## Survey of maximum shift of a host atom and outward shift of the neighbours across point defects in crystals that contain oxygen

The following 12 point defects in crystals that contain oxygen were calculated with MACE-MPA-0. The program was MACE. The table shows their maximum shift of a host atom and outward shift of the neighbours.

\begin{tabular}{lrrrr}
\hline
crystal & crystal structure & defect & max. shift of a host atom (Å) & mean outward shift of neighbours (Å) \\
\hline
WMoO6 & P4mm & Mo-on-W antisite, cell of 32 atoms & 0.031 & -0.01 \\
Ti2VGeO8 & Cmm2 & Ge-on-Ti antisite (site 1 of 2), cell of 24 atoms & 0.053 & -0.04 \\
Sr2AlMoO6 & Fm-3m & Sr vacancy, cell of 39 atoms & 0.077 & 0.08 \\
Ba2TiNbO6 & P4/mmm & O vacancy (next to 1 Nb and 1 Ti), cell of 29 atoms & 0.112 & 0.06 \\
Ba2SrTi3O9 & Pmm2 & Ba vacancy, cell of 29 atoms & 0.119 & 0.04 \\
CrAl3O6 & R3 & Al vacancy (site 1 of 3), cell of 39 atoms & 0.189 & 0.15 \\
MgNiO2 & C2/m & Ni vacancy (site 2 of 2), cell of 23 atoms & 0.195 & 0.14 \\
Zr3GeO8 & I-42m & O vacancy (3-fold site), cell of 47 atoms & 0.211 & 0.17 \\
BiFeO3 & R3c & Bi-on-Fe antisite, cell of 30 atoms & 0.266 & 0.23 \\
NbPbO3 & cubic perovskite & Nb vacancy, cell of 39 atoms & 0.448 & 0.04 \\
YTaO4 & P2/c & Ta vacancy, cell of 23 atoms & 0.477 & 0.25 \\
Nb2O5 & – & Nb vacancy (5-fold site), sheet, cell of 27 atoms & 2.026 & 0.48 \\
\hline
\end{tabular}

The maximum shift of a host atom reaches its maximum for the Nb vacancy in Nb2O5 and its minimum for the Mo-on-W antisite in WMoO6. The two values are 2.026 Å and 0.031 Å. A trend is visible. Crystals with a larger outward shift of the neighbours mostly show a larger maximum shift of a host atom. The Al vacancy in CrAl3O6 is an exception. Its outward shift of the neighbours is larger than that of the Nb vacancy in NbPbO3 (0.15 Å against 0.04 Å). Yet its maximum shift of a host atom, 0.189 Å, is smaller than that of the Nb vacancy in NbPbO3, 0.448 Å. Another exception appears when the Sr vacancy in Sr2AlMoO6 is compared with the Ba vacancy in Ba2SrTi3O9. The Sr vacancy in Sr2AlMoO6 has a larger outward shift of the neighbours (0.08 Å against 0.04 Å). Its maximum shift of a host atom is still smaller (0.077 Å against 0.119 Å).